**Crystals that contain gallium and their shear modulus, maximum zone-centre phonon frequency without LO shift, mean nearest-neighbour distance and elastic constant C11**

For each of 17 crystals that contain gallium, the shear modulus, maximum zone-centre phonon frequency without LO shift, mean nearest-neighbour distance and elastic constant C11 were calculated using PET-OMat-S as implemented in UPET, and the results are collected in the following table.

| crystal | structure | shear modulus (GPa) | max. phonon at Γ, no LO shift (cm⁻¹) | mean nearest-neighbour distance (Å) | C11 (GPa) |
|---|---|---|---|---|---|
| Ga2InSb3 | I-4m2 | 22.51 | 199.75 | 2.733 | 72.8 |
| Ga7Sb6P | R3m | 29.08 | 324.71 | 2.620 | 89.6 |
| Ga3InSb2N6 | P31m | 23.30 | 659.24 | 2.034 | 217.2 |
| Ta6AlGa | Pm-3 | 43.89 | 282.24 | 2.669 | 228.4 |
| AlGa5SbP5 | P3m1 | 40.82 | 426.46 | 2.407 | 123.1 |
| NaLiGaH2 | I4mm | 18.23 | 1138.18 | 1.914 | 63.9 |
| Ga5PtW2 | P4/mmm | 44.10 | 197.08 | 2.722 | 204.5 |
| Y6AlGaC2 | P4/mmm | 64.50 | 504.55 | 2.635 | 173.5 |
| Li2GaPTe | P4/mmm | 16.47 | 403.99 | 2.567 | 75.5 |
| ScGaIn3N5 | R3m | 55.31 | 619.76 | 2.103 | 214.4 |
| NbGa12 | Im-3 | 16.39 | 188.70 | 2.827 | 82.5 |
| YScGaN3 | P3m1 | 53.66 | 598.75 | 2.265 | 311.5 |
| TiGaAu | half-Heusler | 50.23 | 223.71 | 2.638 | 159.6 |
| Ga2Cu3Ag | P3m1 | 21.22 | 213.04 | 2.619 | 127.0 |
| Nd2GaAu2Bi | P-6m2 | 31.60 | 157.30 | 2.916 | 135.7 |
| MgMn6Ga3As3 | P-6m2 | 72.66 | 322.51 | 2.554 | 245.6 |
| TbYGa4 | P6/mmm | 49.98 | 263.37 | 2.687 | 163.6 |

There is a general tendency for the mean nearest-neighbour distance to decrease as the maximum zone-centre phonon frequency without LO shift increases. A comparison of Y6AlGaC2 and MgMn6Ga3As3 runs against this tendency. Y6AlGaC2 has the higher maximum zone-centre phonon frequency without LO shift of the two (504.55 cm⁻¹ against 322.51 cm⁻¹), while its mean nearest-neighbour distance (2.635 Å) is larger than that of MgMn6Ga3As3 (2.554 Å).